Below are minimum optical phonon frequency, mean nearest-neighbour distance and density of 12 crystals that contain nickel. The values come from CHGNet 0.3.0 calculations run in the chgnet package. Mean atomic mass follows directly from composition and needs no calculation.

| crystal | structure | min. optical phonon at Γ (cm⁻¹) | mean atomic mass (u) | mean nearest-neighbour distance (Å) | density (g/cm³) |
|---|---|---|---|---|---|
| NiPt3 | Cu3Au type | 74.73 | 161 | 2.7468 | 18.2 |
| NiW | P4/mmm | 124.62 | 121 | 2.6349 | 15.2 |
| Ni3Pt | Cu3Au type | 98.72 | 93 | 2.5785 | 12.7 |
| Ni3Sb | Cu3Au type | 87.99 | 74 | 2.6338 | 9.6 |
| Ni3Ge | Cu3Au type | 100.98 | 62 | 2.5233 | 9.1 |
| NiCu3 | Cu3Au type | 133.42 | 62 | 2.5316 | 9.0 |
| MnNi2Sn | Heusler | 101.64 | 73 | 2.6138 | 8.8 |
| NiBiO3 | R3m | 94.57 | 63 | 2.0038 | 8.6 |
| LaNi2 | P6/mmm | 84.78 | 85 | 2.6075 | 7.5 |
| NiS | NiAs type | -150.89 | 45 | 2.3722 | 5.7 |
| Cr3NiO6 | R3 | 143.28 | 31 | 1.9837 | 5.1 |
| Ni3GeS4O | P-6m2 | 50.11 | 44 | 2.1372 | 4.7 |

Minimum optical phonon frequency is highest for Cr3NiO6, at 143.28 cm⁻¹, and lowest for NiS, at -150.89 cm⁻¹. Sorting by density gives no recognisable pattern in minimum optical phonon frequency. Read a negative number in the phonon table as an imaginary frequency. A mode of this kind shows that the structure is not stable in this arrangement.